**Results for crystals that contain silicon: density, mean nearest-neighbour distance and formation energy**

In this round I calculated density, mean nearest-neighbour distance and formation energy for 16 crystals that contain silicon using UPET 0.3.1 with PET-OMAD-S, and I list the values here. The column of mean atomic mass is derived from the formula of each crystal rather than calculated.

| crystal | structure | mean atomic mass (u) | density (g/cm³) | mean nearest-neighbour distance (Å) | formation energy (eV/atom) |
|---|---|---|---|---|---|
| BaHfIr6Si4 | P6/mmm | 131.79 | 13.5 | 2.5362 | -0.652 |
| W2Si3Ge | Amm2 | 87.43 | 10.6 | 2.6060 | -0.323 |
| W3MoSi8 | Cmmm | 72.68 | 9.0 | 2.5922 | -0.484 |
| Pd4Si3Ge | Pm | 72.82 | 8.1 | 2.4457 | -0.594 |
| Zr3Si3Sb8 | P-6 | 95.14 | 6.8 | 2.8146 | 0.031 |
| Hf2Si3GeN8 | Pm | 44.71 | 5.9 | 1.7973 | -1.109 |
| Zn2SiSnN4 | Pc | 41.70 | 5.9 | 1.8843 | -0.456 |
| ZrTi3Si2Ge2 | Pm | 54.53 | 5.7 | 2.5412 | -0.804 |
| TiNbSi4 | Amm2 | 42.19 | 4.9 | 2.4981 | -0.609 |
| Y3Si2I | P-3m1 | 74.96 | 4.7 | 2.8840 | -0.906 |
| Y3Si2Br | P-3m1 | 67.13 | 4.5 | 2.8490 | -0.984 |
| ZrTi3Si8 | Pmm2 | 38.29 | 4.4 | 2.5079 | -0.687 |
| Zr2Si4Ge3C3 | P3m1 | 45.73 | 4.4 | 2.1271 | 0.072 |
| Si3Ge3C2 | Cm | 40.77 | 4.3 | 1.9784 | 0.324 |
| MoSi4C5 | P3m1 | 26.83 | 4.1 | 1.8986 | -0.037 |
| Si10GeSn4C | Pm | 52.52 | 4.0 | 2.3102 | 0.197 |

On the whole, a higher mean atomic mass is mostly found in the crystals whose mean nearest-neighbour distance is larger. I note an exception in Y3Si2Br compared with BaHfIr6Si4: its mean nearest-neighbour distance is larger (2.8490 Å versus 2.5362 Å), while its mean atomic mass is lower (67.13 u versus 131.79 u). I find the largest mean nearest-neighbour distance for Y3Si2I, at 2.8840 Å, and the smallest mean nearest-neighbour distance for Hf2Si3GeN8, at 1.7973 Å. Although BaHfIr6Si4 (2.5362 Å) and ZrTi3Si8 (2.5079 Å) are nearly equal in mean nearest-neighbour distance, they differ clearly in mean atomic mass, with 131.79 u and 38.29 u respectively.